**The mean nearest-neighbour distance and formation energy of crystals of space group F222 that contain silicon from calculation**

I ran PBE calculations in the unnamed plane-wave code for 14 crystals of space group F222 that contain silicon, and the table gives their mean nearest-neighbour distance and formation energy.

| crystal | mean nearest-neighbour distance (Å) | formation energy (eV/atom) |
|---|---|---|
| Si3GePb2 | 2.72 | 0.4113 |
| Si3GeSn2 | 2.66 | 0.3207 |
| Ga2Si3Ge | 2.55 | 0.2295 |
| Ta2Si3Ge | 2.55 | 0.2103 |
| Pd2Si3Ge | 2.46 | -0.0148 |
| TiVSi2Ge2 | 2.56 | -0.3671 |
| TiTaSi2Ge2 | 2.59 | -0.3965 |
| HfTiSi2Ge2 | 2.64 | -0.4404 |
| TiNbSi2Ge2 | 2.60 | -0.4512 |
| TiSiGe | 2.60 | -0.4657 |
| ZrTiSi2Ge2 | 2.65 | -0.4770 |
| TaNbSi4 | 2.55 | -0.4897 |
| HfTiSi4 | 2.59 | -0.5096 |
| TiTaSi4 | 2.55 | -0.5206 |

Knowing the mean nearest-neighbour distance of a crystal in this set says little about its formation energy.